In this example, VASP and r2SCAN+rVV10 were used to calculate the density and volume per atom for 8 crystals that contain lanthanum, and the results are collected in the table below. Strictly speaking, the mean atomic mass is not a result of these calculations but a value that follows from the formula.

```
crystal         structure  mean atomic mass (u)  density (g/cm³)  volume per atom (Å³)
LaAg            CsCl type                   123             7.52                 27.26
LaTlS2             P4/mmm                   102             6.33                 26.74
LaAgS2           I4_1/amd                    78             5.41                 23.87
LaAgS2               R-3m                    78             5.65                 22.83
LaAlS3   cubic perovskite                    52             4.33                 20.09
LaTlO2             P4/nmm                    94             8.06                 19.33
LaN             CsCl type                    76             8.09                 15.69
LaB6                Pm-3m                    29             4.74                 10.20
```

As a general pattern, the volume per atom tends to be larger where the mean atomic mass is higher. Some crystals may not follow it. Exceptions do occur, such as LaTlO2 compared with LaAgS2 (I4_1/amd). With 94 u against 78 u, LaTlO2 has the higher mean atomic mass, but its volume per atom (19.33 Å³) is smaller than that of LaAgS2 (I4_1/amd) (23.87 Å³).